Band gaps computed for crystals that contain phosphorus

For 7 crystals that contain phosphorus we calculated the band gaps with PBE, using FLEUR MaX-R8.1, and the results are collected in the table below. The geometries used here come from earlier relaxations with PBE+D3(BJ). Unlike the other columns, the mean atomic mass comes straight from the chemical formula and was not calculated.

```
crystal  structure  mean atomic mass (u)  band gap (eV)
Li5PH2      P4/mmm                     8          0.720
Na5PH2      P4/mmm                    18          0.500
K5PH2       P4/mmm                    29          0.620
NiPS3         C2/m                    37          0.000
Rb5PH2      P4/mmm                    58          0.434
P5I2          R-3m                    58          0.000
NbPI          P3m1                    84          0.000
```

Going down the group in the series Li5PH2 0.720 eV, Na5PH2 0.500 eV, K5PH2 0.620 eV, Rb5PH2 0.434 eV, the band gap does not change in one direction throughout. The band gap tends to run against the mean atomic mass, being smaller for most crystals whose mean atomic mass is higher. Rb5PH2 and NiPS3 run against this tendency. Although the mean atomic mass of Rb5PH2 is higher, 58 u as against 37 u, its band gap (0.434 eV) is larger than that of NiPS3 (0.000 eV). Averaged over the 4 crystals that contain hydrogen, the band gap is 0.569 eV, whereas the remaining crystals average 0.000 eV.